Crystals that contain cadmium, density of states near the Fermi level, volume per atom and density from calculation

Table contents: density of states near the Fermi level, volume per atom and density of 8 crystals that contain cadmium, from PBEsol calculations performed with VASP.

```
crystal    structure  DOS within 0.2 eV of the Fermi level (states/eV per atom)  volume per atom (Å³)  density (g/cm³)
ZnCdO2        P4/nmm                                                       0.18                14.341             6.07
In2CdGeO6      P-6m2                                                       0.09                13.093             6.48
CdSnN2           R3m                                                       0.17                15.748             6.83
Cd2TeS          R-3m                                                       0.25                23.345             6.84
ZrAlCd2      Heusler                                                       0.91                19.655             7.25
AlCd7         P4/mmm                                                       0.34                20.654             8.18
ScAlCdPt       F-43m                                                       0.46                17.322             9.09
MnCdFePb        P4mm                                                       0.88                17.391            10.27
```

In most cases the density is higher where the density of states near the Fermi level is higher. Compared with ScAlCdPt, ZrAlCd2 has a higher density of states near the Fermi level (0.91 states/eV per atom against 0.46 states/eV per atom), while its density is lower (7.25 g/cm³ against 9.09 g/cm³). The density ranges from 6.07 g/cm³ for ZnCdO2 to 10.27 g/cm³ for MnCdFePb.